### The band gaps of crystals that contain gallium, as calculated

Below, the band gaps are listed for 10 crystals that contain gallium. These values were obtained from calculations with TASK in GPAW 26.7.0. The calculations were done on structures that had previously been relaxed with PBEsol. The mean atomic mass in the table was not calculated but follows from the formula of each crystal.

<table>
<tr><th>crystal</th><th>structure</th><th>band gap (eV)</th><th>mean atomic mass (u)</th></tr>
<tr><td>GaTlTeSe</td><td>P4/mbm</td><td>1.417</td><td>120.2</td></tr>
<tr><td>Ga2Cu2Te3S</td><td>C2</td><td>1.235</td><td>85.2</td></tr>
<tr><td>GaAlSb2</td><td>P-4m2</td><td>1.194</td><td>85.1</td></tr>
<tr><td>SrGa2As2</td><td>P2_1/c</td><td>1.984</td><td>75.4</td></tr>
<tr><td>GaBiO3</td><td>Imma</td><td>2.379</td><td>65.3</td></tr>
<tr><td>Ga3As2P</td><td>Imm2</td><td>2.100</td><td>65.0</td></tr>
<tr><td>GaAlP2</td><td>R3m</td><td>2.445</td><td>39.7</td></tr>
<tr><td>ScGaN2</td><td>Fd-3m</td><td>2.165</td><td>35.7</td></tr>
<tr><td>AlGa2N3</td><td>Cc</td><td>3.785</td><td>34.7</td></tr>
<tr><td>Al5GaN6</td><td>P3m1</td><td>4.948</td><td>24.1</td></tr>
</table>

Of all crystals listed, Al5GaN6 has the largest band gap, at 4.948 eV, and GaAlSb2 the smallest, at 1.194 eV. A tendency can be seen for the mean atomic mass to be lower where the band gap is larger. This does not hold for GaTlTeSe and GaAlSb2. The band gap of GaTlTeSe is larger (1.417 eV against 1.194 eV), but its mean atomic mass is higher, at 120.2 u against 85.1 u. A mean band gap of 3.633 eV is found for the 3 crystals that contain nitrogen, compared with 1.822 eV for the rest.